# Films that contain indium: minimum direct gap, surface energy and mean nearest-neighbour distance

Calculated values of the minimum direct gap, surface energy and mean nearest-neighbour distance follow for 12 films that contain indium. The method is PBEsol, and the program is GPAW 26.7.0.

\begin{tabular}{lrrrrr}
\hline
crystal & crystal structure & film & minimum direct gap (eV) & surface energy (J/m²) & mean nearest-neighbour distance (Å) \\
\hline
GaInS2(100) & Pmn2\_1 & 7.6 Å & 1.3 & 0.5 & 2.40 \\
AlInO3(010) & Cc & 9.1 Å & 2.1 & 1.3 & 1.81 \\
Al2InSbAs2(100) & Imm2 & 10.5 Å & 0.9 & 0.6 & 2.51 \\
In2O3(0001) & P3\_121 & 4.9 Å & 1.2 & 1.3 & 2.03 \\
AlInAs2(11-20) & R3m & 4.2 Å & 1.8 & 0.5 & 2.46 \\
GaIn2BiSb2(010) & Imm2 & 4.6 Å & 0.6 & 0.4 & 2.74 \\
InBiS3(010) & P2\_1/m & 3.9 Å & 2.2 & 0.3 & 2.48 \\
AlIn2AsP2(11-20) & P3m1 & 8.2 Å & 1.4 & 0.7 & 2.46 \\
AlInBiP(11-20) & R3m & 8.6 Å & 0.9 & 0.5 & 2.49 \\
In2Te5(100) & I4/m & 12.0 Å & 1.0 & 0.2 & 2.80 \\
In3Sb2P(010) & Imm2 & 6.7 Å & 0.7 & 0.5 & 2.66 \\
AlGa3In2As6(10-10) & P31m & 18.4 Å & 0.7 & 0.5 & 2.48 \\
\hline
\end{tabular}

The mean nearest-neighbour distance tends to fall as the surface energy rises. In3Sb2P(010) and InBiS3(010) run against this tendency. In3Sb2P(010) has the higher surface energy, 0.5 J/m² against 0.3 J/m², but its mean nearest-neighbour distance, 2.66 Å, is larger than the 2.48 Å of InBiS3(010). The mean nearest-neighbour distance ranges from 1.81 Å for AlInO3(010) to 2.80 Å for In2Te5(100).